### Calculated maximum shift of a host atom and outward shift of the neighbours for zinc vacancies

Listed here are 8 zinc vacancies with their maximum shift of a host atom and outward shift of the neighbours, as calculated with PET-OMat-S in UPET.

\begin{tabular}{lrrrr}
\hline
crystal & crystal structure & defect & max. shift of a host atom (Å) & mean outward shift of neighbours (Å) \\
\hline
Zn2TeS & P-4m2 & Zn vacancy, cell of 31 atoms & 0.398 & -0.13 \\
MgZnO2 & P3m1 & Zn vacancy (site 1 of 3), cell of 35 atoms & 0.322 & 0.26 \\
ScZnGaO4 & R3m & Zn vacancy, cell of 27 atoms & 0.209 & 0.20 \\
ZnGeP2 & I-42d & Zn vacancy, cell of 31 atoms & 0.219 & -0.21 \\
Sr3Zn4Sb4 & Immm & Zn vacancy, cell of 32 atoms & 0.609 & 0.04 \\
Zn6Se5S & P3m1 & Zn vacancy (site 3 of 6), cell of 47 atoms & 0.110 & -0.07 \\
MgZn3O4 & P3m1 & Zn vacancy (site 4 of 6), cell of 47 atoms & 0.339 & 0.27 \\
MgZn5Se6 & Pmm2 & Zn vacancy (site 1 of 3), cell of 23 atoms & 0.178 & -0.04 \\
\hline
\end{tabular}

Sorting the crystals by outward shift of the neighbours brings no clear order into their maximum shift of a host atom. Averaged over the 3 crystals that contain oxygen, the outward shift of the neighbours comes to 0.24 Å, against -0.08 Å for the rest. Of the crystals listed, the Zn vacancy in MgZn3O4 has the largest outward shift of the neighbours, 0.27 Å, and the Zn vacancy in ZnGeP2 the smallest, -0.21 Å.